**The maximum gap near the Fermi level and maximum atomic spin moment of some point defects in crystals that contain nitrogen**

For 11 point defects in crystals that contain nitrogen, we worked out the maximum gap near the Fermi level and maximum atomic spin moment. The method was PBE, and the program was CP2K. The table shows the values. Before these calculations, the structures had been relaxed with a different method, PBEsol.

| crystal | crystal structure | defect | max. gap near the Fermi level (eV) | max. spin moment of an atom (μB) |
|---|---|---|---|---|
| ZnN2O6 | Pa-3 | Al-doped, cell of 36 atoms | 3.05 | 0.089 |
| GaAl3N4 | P-43m | C-doped, cell of 32 atoms | 2.65 | 0.473 |
| ScAlN2 | Cm | Cd-doped, +1.5% biaxial strain in the (10-10) plane, cell of 36 atoms | 2.61 | 0.263 |
| Sr2BBrN2 | R-3m | Sr vacancy, cell of 23 atoms | 2.29 | 0.527 |
| ScAl4InN6 | Cm | Pb-doped, cell of 36 atoms | 2.01 | 0.259 |
| AlN | wurtzite | Al interstitial, +1% biaxial strain in the (0001) plane, cell of 37 atoms | 1.85 | 0.484 |
| YScAl4N6 | Cm | C-doped, cell of 36 atoms | 1.60 | 0.671 |
| AlBN2 | P-4m2 | C-doped, cell of 32 atoms | 1.58 | 0.625 |
| ScAl2N3 | P3m1 | Sc vacancy, cell of 23 atoms | 1.56 | 0.832 |
| Si3Ge3N8 | C2 | N vacancy (site 3 of 4), cell of 27 atoms | 0.99 | 0.622 |
| GaN | wurtzite | Mn-doped, cell of 36 atoms | 0.76 | 3.764 |

In most cases, a larger maximum gap near the Fermi level goes with a smaller maximum atomic spin moment. There may be exceptions. Compare C-doped GaAl3N4 with Pb-doped ScAl4InN6. The maximum gap near the Fermi level is larger for C-doped GaAl3N4 (2.65 eV) than for Pb-doped ScAl4InN6 (2.01 eV). But the maximum atomic spin moment of C-doped GaAl3N4 (0.473 μB) is larger than that of Pb-doped ScAl4InN6 (0.259 μB).